Here we look at 12 films with (001) faces. Their ionisation energy, minimum direct gap and electron affinity were calculated with PW91, using SIESTA, and are collected in the table. A relaxation with PBEsol preceded these calculations and provided the crystal structures.

\begin{tabular}{lrrrrr}
\hline
crystal & crystal structure & film & ionisation energy (eV) & minimum direct gap (eV) & electron affinity (eV) \\
\hline
OsSe2(001) & Pa-3 & 5.9 Å & 4.76 & 0.21 & 4.55 \\
LiAlO2(001) & P4\_12\_12 & 6.3 Å & 6.44 & 3.93 & 2.51 \\
TiO2(001) & C2/m & 6.3 Å & 6.75 & 2.80 & 4.18 \\
Pb2P2S7(001) & C2 & 21.8 Å & 5.70 & 2.11 & 3.73 \\
NaClO4(001) & Cmcm & 10.7 Å & 7.34 & 6.12 & 1.64 \\
YNbO4(001) & P2/c & 10.5 Å & 7.07 & 3.53 & 3.64 \\
AlGaSi2O7(001) & – & 9 Å, Ga at the surface & 6.81 & 4.16 & 2.65 \\
MgGeO3(001) & C2/c & 5.1 Å & 6.21 & 2.96 & 3.38 \\
K3SbS4(001) & I-43m & 7.7 Å & 5.57 & 2.30 & 3.26 \\
Al2Si2O7(001) & – & 9 Å, Al at the surface & 6.99 & 4.93 & 2.14 \\
ScN(001) & rock salt & 4.5 Å & 3.08 & 0.46 & 2.62 \\
SiGeO4(001) & P2\_1/c & 9.4 Å & 7.11 & 2.39 & 4.72 \\
\hline
\end{tabular}

On the whole, a higher ionisation energy goes with a larger minimum direct gap in this table. Not every pair follows this. Although SiGeO4(001) has a higher ionisation energy than LiAlO2(001) (7.11 eV against 6.44 eV), its minimum direct gap is smaller (2.39 eV against 3.93 eV). With ionisation energies of 6.99 eV and 7.11 eV, Al2Si2O7(001) and SiGeO4(001) are close in ionisation energy, but their minimum direct gaps (4.93 eV and 2.39 eV) are not. Of the crystals in the table, 8 contain oxygen. Their mean minimum direct gap is 3.85 eV, compared with 1.27 eV for all the others. Of the crystals in the table, NaClO4(001) has the largest minimum direct gap, 6.12 eV, and OsSe2(001) the smallest, 0.21 eV.